**Minimum direct gaps across crystals that contain zirconium**

The table below collects the minimum direct gaps for 10 crystals that contain zirconium, computed with HSEsol in VASP. One thing to keep in mind is that the structures were relaxed beforehand with a different method, PBE. Mean atomic mass is different: there is no calculation behind it, just the chemical formula.

```
crystal                    mean atomic mass (u)  minimum direct gap (eV)
BaZrO3 (cubic perovskite)                 55.31                      4.9
PbZrO3 (P4mm)                             69.28                      3.7
ZrO2 (Pbca)                               41.07                      5.3
KZrCuS3 (Cmcm)                            48.34                      1.5
ZrGeO3 (Amm2)                             42.37                      4.2
Sc2ZrGeO7 (Cmc2_1)                        33.25                      3.4
ZrGeO4 (P2_1/c)                           37.98                      4.0
ZrHfO4 (I4_1/a)                           55.62                      6.0
PbZrO3 (Amm2)                             69.28                      3.9
Sc2ZrS2N2 (P-6m2)                         39.04                      1.8
```

If we look down the minimum direct gap column, ZrHfO4 has the largest minimum direct gap, 6.0 eV, while KZrCuS3 has the smallest minimum direct gap, 1.5 eV. Here the minimum direct gap doesn't say much about the mean atomic mass, and the two don't line up in any clear way.